## Computed density of states near the Fermi level and distance to the site's neighbours for a set of point defects in crystals that contain aluminium

The table lists the density of states near the Fermi level and distance to the site's neighbours of 6 point defects in crystals that contain aluminium, calculated with HSE03 in the unnamed code.

| crystal | crystal structure | defect | DOS within 0.4 eV of the Fermi level (states/eV per atom) | mean distance to neighbours (Å) |
|---|---|---|---|---|
| Ti3AlC | Pm-3m | Pb-doped, cell of 40 atoms | 0.531 | 3.00 |
| AlPt3 | I4/mcm | Ga-doped, cell of 32 atoms | 0.423 | 2.77 |
| TaAlCo2 | Heusler | Zr-doped, cell of 32 atoms | 0.317 | 2.63 |
| Ti2AlC | P6_3/mmc | N-doped, cell of 32 atoms | 0.300 | 2.08 |
| AlNi | CsCl type | Sn-doped, cell of 32 atoms | 0.277 | 2.69 |
| AlCo | CsCl type | Cu-doped, cell of 32 atoms | 0.274 | 2.47 |

The tendency is clear but not strict: a higher density of states near the Fermi level usually means a larger distance to the site's neighbours. Zr-doped TaAlCo2 goes against this: its density of states near the Fermi level is higher than that of Sn-doped AlNi (0.317 states/eV per atom against 0.277 states/eV per atom), yet its distance to the site's neighbours is smaller (2.63 Å against 2.69 Å).